## Calculated shear modulus and volume per atom for crystals of space group P6/mmm

Entries: 19 crystals of space group P6/mmm. For each, shear modulus and volume per atom as calculated with r2SCAN (unnamed code).

```
crystal    shear modulus (GPa)  volume per atom (Å³)
VB2                     256.34                  7.75
TaB2                    208.53                  9.11
HfNbB4                  235.86                  9.54
ZrNbB4                  230.75                  9.72
HfBe5                   130.24                 10.12
ZrHfBe10                124.98                 10.26
ZrBe5                   120.61                 10.40
LiCu2                    23.14                 12.33
ThLaRu6B4               103.66                 13.53
NbSi2                    52.06                 14.55
CaCu5                    44.99                 14.72
MoO3                    111.68                 14.88
WO3                     122.89                 14.93
HfAl2                    71.18                 17.45
Mn3CdGe2                 43.56                 17.45
CdRe3Ge2                 86.48                 17.87
Hf                       69.58                 22.05
ThAg2                    36.99                 22.87
NaHg2                    12.05                 24.23
```

VB2 has the highest shear modulus in the table, 256.34 GPa. NaHg2 has the lowest, 12.05 GPa. Where the volume per atom is larger, the shear modulus is mostly lower.

Counterexample: volume per atom of CdRe3Ge2 is larger than that of LiCu2 (17.87 Å³, 12.33 Å³), yet the shear modulus of CdRe3Ge2 is higher (86.48 GPa, 23.14 GPa). The 5 crystals that contain boron average 207.03 GPa in shear modulus. The others average 75.03 GPa.